Crystals that contain silver: Fermi velocities

Below you will find 17 crystals that contain silver. Their Fermi velocities were computed with WC in FLEUR MaX-R8.1. Before running these calculations, we relaxed all structures with PBE. The mean atomic mass does not come out of the calculations but follows from the chemical formula.

```
crystal    structure  mean atomic mass (u)  mean Fermi velocity (×10⁵ m/s)
CoAg          P4/nmm                  83.4                            3.64
Al3Ag     Cu3Au type                  47.2                           12.90
CuAgSnBi        P3m1                 124.8                            8.15
AgSn2         P6/mmm                 115.1                            9.14
Ga2Ag         P4/mmm                  82.4                            9.65
AlAg        I4_1/amd                  67.4                           10.33
TiCo2Ag        P-6m2                  68.4                            3.14
TaAl2Ag       I4/mmm                  85.7                            3.10
LuAg2         I4/mmm                 130.2                            6.59
HfAgS2           R3m                  87.6                            4.89
Ag3Sb           Pmm2                 111.3                            9.34
In2Ag         P6/mmm                 112.5                           11.20
InAgPCl        P-6m2                  72.3                            5.09
AlCuAgPt        Pmmm                  98.4                            6.93
AgPb       CsCl type                 157.5                           10.73
In2Ag         I4/mmm                 112.5                           11.47
FeAg            R-3m                  81.9                            3.81
```

The highest Fermi velocity in the table belongs to Al3Ag (12.90 ×10⁵ m/s). The lowest Fermi velocity belongs to TaAl2Ag (3.10 ×10⁵ m/s). We do not see any clear link between mean atomic mass and Fermi velocity for these crystals. Ga2Ag and FeAg have nearly the same mean atomic mass (82.4 u and 81.9 u), but their Fermi velocity differs clearly: 9.65 ×10⁵ m/s against 3.81 ×10⁵ m/s. Keep in mind that not every crystal listed here has necessarily been made. Some are known only from calculations, and these calculations cannot show whether they can be made.